The table below collects the formation energy, density and maximum zone-centre phonon frequency without LO shift of 11 crystals of space group P4mm, all of them calculated with MACE-MPA-0 in MACE 0.3.16.

| crystal | formation energy (eV/atom) | density (g/cm³) | max. phonon at Γ, no LO shift (cm⁻¹) |
|---|---|---|---|
| FeNi2Pt | -0.082 | 12.126 | 249 |
| Th2AsIO2 | -2.589 | 9.158 | 448 |
| Th2PIO2 | -2.588 | 8.269 | 464 |
| ZrSnPb2O6 | -2.058 | 8.108 | 695 |
| Ba2TiSnO6 | -2.778 | 6.361 | 682 |
| KSc2TaO6 | -3.011 | 5.063 | 759 |
| Co3Ni3Cu2 | 0.081 | 8.893 | 254 |
| Th2SbIO2 | -2.545 | 9.519 | 339 |
| NbAlCoCu | -0.257 | 7.503 | 298 |
| Al2CoCu3 | -0.218 | 6.852 | 286 |
| NaLiFe2P2 | -0.566 | 3.720 | 356 |

- The formation energy broadly moves against the maximum zone-centre phonon frequency without LO shift, so that crystals whose maximum zone-centre phonon frequency without LO shift is higher tend to have a formation energy that is lower.
- The tendency does not hold everywhere. Compared with Th2AsIO2, ZrSnPb2O6 has the higher maximum zone-centre phonon frequency without LO shift (695 cm⁻¹ against 448 cm⁻¹) but a formation energy that is higher, -2.058 eV/atom against -2.589 eV/atom.
- Averaged over the 6 crystals that contain oxygen, the maximum zone-centre phonon frequency without LO shift comes to 564 cm⁻¹, compared with 289 cm⁻¹ for the remainder.